Crystals of space group P-6m2: effective electron mass and mean nearest-neighbour distance

Calculated effective electron mass and mean nearest-neighbour distance are tabulated for 8 crystals of space group P-6m2. Calculations were done with LAK in VASP 6.6.1. The mean atomic mass column is fixed by composition and is not a result of the calculations.

\begin{tabular}{lrrr}
\hline
crystal & electron mass (mₑ) & mean atomic mass (u) & mean nearest-neighbour distance (Å) \\
\hline
SiGeO4 & 0.53 & 27.45 & 1.6346 \\
KSrGeO3F & 0.52 & 38.05 & 2.0449 \\
SrTi2PbO6 & 0.97 & 48.65 & 2.1413 \\
YAlN2 & 0.18 & 35.98 & 2.1704 \\
SrSn2PbO6 & 0.69 & 62.82 & 2.2388 \\
CsZnP & 0.24 & 76.42 & 2.8685 \\
CsZnAs & 0.10 & 91.07 & 2.9602 \\
CsZnSb & 0.07 & 106.68 & 3.1496 \\
\hline
\end{tabular}

Of all entries, SrTi2PbO6 has the largest effective electron mass (0.97 mₑ) and CsZnSb the smallest (0.07 mₑ). Where the effective electron mass is larger, the mean nearest-neighbour distance is usually smaller. Compare SrTi2PbO6 (effective electron mass 0.97 mₑ, mean nearest-neighbour distance 2.1413 Å) with SiGeO4 (effective electron mass 0.53 mₑ, mean nearest-neighbour distance 1.6346 Å). SrTi2PbO6 has the larger effective electron mass, yet the larger mean nearest-neighbour distance. One more exception concerns SrSn2PbO6 and KSrGeO3F. The effective electron mass is larger for SrSn2PbO6 (0.69 mₑ) than for KSrGeO3F (0.52 mₑ), while the mean nearest-neighbour distance of SrSn2PbO6 (2.2388 Å) is larger than that of KSrGeO3F (2.0449 Å). A steady fall in effective electron mass is seen as one element moves down its group: CsZnP 0.24 mₑ, CsZnAs 0.10 mₑ, CsZnSb 0.07 mₑ.